Calculated electron affinity and surface energy of films that contain bromine

We calculated the electron affinity and surface energy of 14 films that contain bromine with PBE, running VASP, and the values are set out in the table below.

| crystal | crystal structure | film | electron affinity (eV) | surface energy (J/m²) |
|---|---|---|---|---|
| MnPBr(100) | Pca2_1 | 11.7 Å | 5.9 | −0.34 |
| Na2BrF(110) | P4/mmm | 14.0 Å | 2.1 | −0.07 |
| Rb2SnBr6(111) | Fm-3m | 19.1 Å | 4.9 | 0.05 |
| Cd3Br4F2(100) | I4/mmm | 16.2 Å | 5.4 | 0.07 |
| RbKIBr(110) | P4/mmm | 7.1 Å | 1.7 | 0.09 |
| Cs3HBr2(11-20) | P-6m2 | 4.9 Å | 1.2 | 0.10 |
| KBrO3(11-20) | R3m | 15.1 Å | 2.3 | 0.12 |
| Mg3Br4F2(100) | I4/mmm | 11.8 Å | 3.8 | 0.12 |
| CsLiBr2(100) | P4/nmm | 10.5 Å | 1.8 | 0.14 |
| Cs2CaZnBr6(110) | Fm-3m | 11.8 Å | 3.6 | 0.20 |
| K5BrCl4(11-20) | R-3m | 6.8 Å | 1.6 | 0.25 |
| Na5Br4Cl(100) | I4/mmm | 8.4 Å | 2.4 | 0.25 |
| NaBr(110) | rock salt | 6.4 Å | 2.4 | 0.28 |
| Ag2BrCl(11-20) | R-3m | 6.1 Å | 4.8 | 0.28 |

The values of the surface energy were scattered without a clear pattern when set against the electron affinity. Splitting the table into the 3 crystals that contain chlorine and the rest gave mean values of the surface energy of 0.26 J/m² and 0.07 J/m², respectively.